Densities of states near the Fermi level of crystals of space group Immm

Densities of states near the Fermi level, calculated with LDA in VASP 6.6.1, for 9 crystals of space group Immm. Values are below. Note on geometry. Relaxed earlier with PBE, a different method. The mean atomic mass column comes from the formula, not from the calculations.

| crystal | mean atomic mass (u) | DOS within 0.2 eV of the Fermi level (states/eV per atom) |
|---|---|---|
| Co2NiSi6 | 38.3 | 0.245 |
| Cs2ZrAsP | 92.6 | 1.126 |
| HfTi2CN2 | 52.4 | 0.338 |
| Na2Au3 | 127.4 | 0.235 |
| Sc3CoC4 | 30.2 | 0.404 |
| TiTa2C3 | 74.3 | 0.314 |
| NbPS | 52.0 | 0.618 |
| NiIr2Si6 | 68.0 | 0.254 |
| HfTi2N3 | 52.7 | 0.418 |

No clear link between mean atomic mass and density of states near the Fermi level in this table. Density of states near the Fermi level runs from 0.235 states/eV per atom for Na2Au3 up to 1.126 states/eV per atom for Cs2ZrAsP.